Calculated minimum direct gaps of crystals of two elements

In this example, 15 crystals of two elements are compared. Their minimum direct gaps were calculated with MGGAC, using VASP. A different method, HSE06+D3, had been used to relax the crystal structures before these calculations were made. The mean atomic mass is not calculated in the same way as the other columns. It is obtained from the formula alone.

<table>
<tr><th>crystal</th><th>structure</th><th>mean atomic mass (u)</th><th>minimum direct gap (eV)</th></tr>
<tr><td>AlS</td><td>P6_3/mmc</td><td>29.5</td><td>3.2</td></tr>
<tr><td>InS</td><td>P6_3/mmc</td><td>73.4</td><td>2.0</td></tr>
<tr><td>Te2C</td><td>Pnma</td><td>89.1</td><td>1.6</td></tr>
<tr><td>CO2</td><td>Pnma</td><td>14.7</td><td>8.0</td></tr>
<tr><td>Se2C</td><td>Pnma</td><td>56.7</td><td>3.1</td></tr>
<tr><td>Se2C</td><td>Pbcn</td><td>56.7</td><td>2.9</td></tr>
<tr><td>CO2</td><td>Pbcn</td><td>14.7</td><td>7.9</td></tr>
<tr><td>Ga2Se5</td><td>C2/m</td><td>76.3</td><td>2.3</td></tr>
<tr><td>GaS</td><td>P6_3/mmc</td><td>50.9</td><td>3.1</td></tr>
<tr><td>TiS3</td><td>P2_1/m</td><td>36.0</td><td>0.7</td></tr>
<tr><td>Te2C</td><td>Pbcn</td><td>89.1</td><td>1.4</td></tr>
<tr><td>SF6</td><td>Im-3m</td><td>20.9</td><td>8.1</td></tr>
<tr><td>NiO2</td><td>CdI2 type</td><td>30.2</td><td>1.9</td></tr>
<tr><td>HgI</td><td>I4/mmm</td><td>163.7</td><td>2.8</td></tr>
<tr><td>CS2</td><td>Pbcn</td><td>25.4</td><td>3.8</td></tr>
</table>

As a rule, crystals with a larger minimum direct gap are seen to have a lower mean atomic mass, although there are exceptions. Not all crystals follow the trend, as HgI and TiS3 show. The minimum direct gap is larger for HgI (2.8 eV versus 0.7 eV), but the mean atomic mass of HgI, 163.7 u, is higher than that of TiS3, 36.0 u. A mean minimum direct gap of 5.9 eV is found for the 3 crystals that contain oxygen, and one of 2.9 eV for all the others.